### Density of states near the Fermi level, surface energy and work function across films with (100) faces

The table below lists the density of states near the Fermi level, surface energy and work function of 8 films with (100) faces. All values were calculated with PBE in SIESTA 5.4.2.

| crystal | crystal structure | film | DOS within 0.2 eV of the Fermi level (states/eV per atom) | surface energy (J/m²) | work function (eV) |
|---|---|---|---|---|---|
| Sr2TiNbO6(100) | I4/m | 5.6 Å | 0.436 | 1.14 | 2.463 |
| TiAg(100) | P4/nmm | 5.8 Å | 1.090 | 1.73 | 3.215 |
| CoGe(100) | C2/m | 5.8 Å | 0.869 | 1.83 | 4.134 |
| Co2SiGe(100) | C2/m | 17.3 Å | 0.619 | 1.77 | 4.182 |
| ZrTe(100) | Pnma | 11.1 Å | 0.763 | 1.31 | 4.336 |
| TiNbO4(100) | Cmmm | 6.7 Å | 0.480 | 0.54 | 4.571 |
| InAu3(100) | Pmmn | 7.2 Å | 0.414 | 0.79 | 4.811 |
| PtIrO4(100) | Cmmm | 9.7 Å | 0.708 | 1.02 | 6.519 |

The density of states near the Fermi level ranges from 0.414 states/eV per atom for InAu3(100) to 1.090 states/eV per atom for TiAg(100). Where the density of states near the Fermi level is higher, the surface energy is mostly higher too. The tendency does not hold for ZrTe(100) and Co2SiGe(100): ZrTe(100) has the higher density of states near the Fermi level, 0.763 states/eV per atom against 0.619 states/eV per atom, but a lower surface energy, 1.31 J/m² against 1.77 J/m². Averaged over the 3 crystals that contain oxygen, the density of states near the Fermi level is 0.541 states/eV per atom. The remaining crystals average 0.751 states/eV per atom.